## Crystals that contain selenium: computed densities of states near the Fermi level

For 10 crystals that contain selenium, the densities of states near the Fermi level were computed with LDA in FLEUR. The table shows them. Structure relaxation was done earlier, with PBEsol. For completeness: the mean atomic mass is derived from the formula alone.

```
crystal	structure	mean atomic mass (u)	DOS within 0.2 eV of the Fermi level (states/eV per atom)
GaTlTeSe	P4mm	120.2	0.408
OsSe2	rutile	116.1	0.338
ZrHfSe4	R-3m	97.6	0.358
InSe	wurtzite	96.9	0.401
InAgSe2	R-3m	95.2	0.377
In4Se3S	Pm-3m	91.0	0.510
Zn3Te2Se	P-3m1	88.4	0.411
CoSe2	Pnnm	72.3	0.822
VSe2	rutile	69.6	0.919
Li2CrSe2	P-4m2	44.8	0.423
```

- The density of states near the Fermi level and the mean atomic mass mostly run opposite: where the density of states near the Fermi level is higher, the mean atomic mass tends to be lower.
- Compare GaTlTeSe with ZrHfSe4: density of states near the Fermi level 0.408 states/eV per atom against 0.358 states/eV per atom, mean atomic mass 120.2 u against 97.6 u. The density of states near the Fermi level of GaTlTeSe is higher, and still its mean atomic mass is higher.
- CoSe2 and Li2CrSe2 do not fit the tendency either. With 0.822 states/eV per atom, the density of states near the Fermi level of CoSe2 is higher than the 0.423 states/eV per atom of Li2CrSe2, but the mean atomic mass of CoSe2 is higher, at 72.3 u against 44.8 u.
- For GaTlTeSe and Zn3Te2Se, the density of states near the Fermi level hardly differs (0.408 states/eV per atom, 0.411 states/eV per atom), while the mean atomic mass does (120.2 u, 88.4 u).
- Of the crystals in the table, VSe2 has the highest density of states near the Fermi level, 0.919 states/eV per atom, and OsSe2 the lowest density of states near the Fermi level, 0.338 states/eV per atom.